For 7 films that contain gold, the work function and density of states near the Fermi level were computed at the PBE+D3(BJ) level with VASP. The results are collected in the table. The crystal structures were relaxed beforehand with PBEsol.

```json
[
  {"crystal": "AuSn2Sb2(100)", "crystal structure": "Aea2", "film": "13.1 Å", "work function (eV)": 4.18, "DOS within 0.2 eV of the Fermi level (states/eV per atom)": 0.4},
  {"crystal": "Ag2AuO6(001)", "crystal structure": "–", "film": "7 Å, Ag at the surface", "work function (eV)": 6.54, "DOS within 0.2 eV of the Fermi level (states/eV per atom)": 1.5},
  {"crystal": "Cu2AuO6(001)", "crystal structure": "–", "film": "7 Å, Cu at the surface", "work function (eV)": 6.76, "DOS within 0.2 eV of the Fermi level (states/eV per atom)": 1.8},
  {"crystal": "Ga4In2Au3(0001)", "crystal structure": "P-3m1", "film": "10.8 Å", "work function (eV)": 3.96, "DOS within 0.2 eV of the Fermi level (states/eV per atom)": 0.4},
  {"crystal": "LiAuAsCl(010)", "crystal structure": "Pmmn", "film": "14.3 Å", "work function (eV)": 4.81, "DOS within 0.2 eV of the Fermi level (states/eV per atom)": 0.2},
  {"crystal": "CuAuSb2(10-10)", "crystal structure": "P-3m1", "film": "14.9 Å", "work function (eV)": 4.37, "DOS within 0.2 eV of the Fermi level (states/eV per atom)": 0.3},
  {"crystal": "AuO2(001)", "crystal structure": "–", "film": "7 Å, Au at the surface", "work function (eV)": 6.40, "DOS within 0.2 eV of the Fermi level (states/eV per atom)": 1.1}
]
```

Of all entries, the work function is largest for Cu2AuO6(001) (6.76 eV) and smallest for Ga4In2Au3(0001) (3.96 eV). Crystals with a higher density of states near the Fermi level tend to have a larger work function as well. This tendency is not followed by Ga4In2Au3(0001) and LiAuAsCl(010). Although Ga4In2Au3(0001) has the higher density of states near the Fermi level (0.4 states/eV per atom against 0.2 states/eV per atom), its work function is smaller (3.96 eV against 4.81 eV).